Volumes per atom of crystals of space group R-3m: calculated values

The table lists the volumes per atom of 20 crystals of space group R-3m, as calculated with PET-OMAD-S in UPET. Unlike the other columns, the mean atomic mass follows directly from the formula.

```
crystal     volume per atom (Å³)  mean atomic mass (u)
Cs2O                        33.4                  93.9
Pb4Te3Se                    32.1                 161.3
GeSn                        28.8                  95.7
GeSnTe2                     28.2                 111.6
SnPb                        28.1                 163.0
In2O3                       26.4                  55.5
Sn2TeS3                     25.1                  76.9
Na2BrCl                     24.1                  40.3
HgPbS2                      22.8                 118.0
AgSn                        21.1                 113.3
ZrHf2N2                     13.8                  95.2
Ta2SiC                      13.7                 100.5
AlCu                        13.3                  45.3
YTaC2                       12.8                  73.5
Cu6Pt                       12.1                  82.3
VMn4Cr2W                    11.5                  69.8
Zr2HfTi2N5                  10.7                  52.7
Ti4CN3                       9.4                  30.7
LiTiO2                       8.9                  21.7
TiVN2                        8.8                  31.7
```

Where the volume per atom is larger, the mean atomic mass is mostly higher too. An exception is found in Na2BrCl and Cu6Pt: the volume per atom of Na2BrCl is larger (24.1 Å³ against 12.1 Å³), yet its mean atomic mass is lower (40.3 u against 82.3 u). The volume per atom ranges from 8.8 Å³ for TiVN2 to 33.4 Å³ for Cs2O.